This table holds the volume per atom and minimum direct gap that I calculated for 9 crystals that contain magnesium. The calculations were done with LDA in VASP. I derived the mean atomic mass from each formula. It is not a calculated result.

| crystal | structure | volume per atom (Å³) | minimum direct gap (eV) | mean atomic mass (u) |
|---|---|---|---|---|
| MgZnO2 | P4/mmm | 9.236 | 3.2 | 30.42 |
| Mg3ZnTe4 | P-43m | 31.110 | 1.9 | 81.09 |
| MgO | zinc blende | 11.575 | 3.7 | 20.15 |
| Mg2HfTiO6 | Fm-3m | 11.775 | 1.2 | 37.10 |
| MgZnCd2O4 | Amm2 | 13.430 | 0.4 | 47.31 |
| Mg4Se3S | R3m | 24.506 | 2.6 | 45.77 |
| MgHgTe2 | R3m | 33.023 | 0.3 | 120.02 |
| MgCdS2 | P-4m2 | 22.947 | 2.0 | 50.21 |
| Mg5ZnS6 | R3 | 21.370 | 3.1 | 31.61 |

Crystals with a higher mean atomic mass mostly have a larger volume per atom as well. This does not hold for MgZnO2 and MgO. Although MgZnO2 has the higher mean atomic mass (30.42 u against 20.15 u), its volume per atom of 9.236 Å³ is smaller than that of MgO, 11.575 Å³.